The table lists 10 crystals that contain gallium together with their band gaps, as calculated with B3LYP in VASP 6.6.1. Before these calculations, we relaxed all structures with PBEsol. The mean atomic mass is given by the formula of each crystal and is not an output of the calculations.

| crystal | structure | mean atomic mass (u) | band gap (eV) |
|---|---|---|---|
| ScAlGaInO6 | Cm | 35 | 4.97 |
| Ga2InCu3O6 | C2/m | 45 | 2.52 |
| ScGa2BiO6 | R3 | 49 | 4.68 |
| Ga2AsP | Pmc2_1 | 61 | 2.21 |
| AlGa2In3As6 | P31m | 80 | 1.03 |
| Ga2SbP | P-4m2 | 73 | 1.28 |
| Ga2O3 | R-3c | 37 | 4.83 |
| ScGaSi2O7 | C2 | 26 | 6.37 |
| ScGaIn2Sb4 | P3m1 | 104 | 0.84 |
| AlGaIn2O6 | R3 | 42 | 4.21 |

At the top end of the band gap column is ScGaSi2O7 (6.37 eV), and at the bottom end is ScGaIn2Sb4 (0.84 eV). Where the mean atomic mass is higher, the band gap is usually smaller.

ScGa2BiO6 and Ga2InCu3O6 go against this. The mean atomic mass of ScGa2BiO6 is higher (49 u versus 45 u), but its band gap, 4.68 eV, is larger than the 2.52 eV of Ga2InCu3O6. If we take only the 6 crystals that contain oxygen, their mean band gap is 4.60 eV, while the rest of the table averages 1.34 eV. As a caveat, this kind of calculation does not show which of these crystals can be made, and some exist only on paper.